The table lists bulk moduli for 7 crystals of two elements, calculated with r2SCAN in the unnamed code. Mean atomic masses come from the chemical formulas, not from the calculations.

```
crystal  structure  bulk modulus (GPa)  mean atomic mass (u)
LaBr3       P6_3/m                  28                  94.7
IrGa         Pm-3m                 244                 131.0
Al3V        I4/mmm                 132                  33.0
Co3Al        Pm-3m                 154                  50.9
Fe3Co       P4/mmm                 197                  56.6
NiO2          R-3m                  10                  30.2
Nb3Ir        Pm-3n                 233                 117.7
```

The highest bulk modulus belongs to IrGa (244 GPa), the lowest to NiO2 (10 GPa). Across the table, bulk moduli and mean atomic masses mostly rise together. Exceptions exist, among them Co3Al and LaBr3. The bulk modulus of Co3Al is higher (154 GPa versus 28 GPa), while its mean atomic mass is lower (50.9 u versus 94.7 u).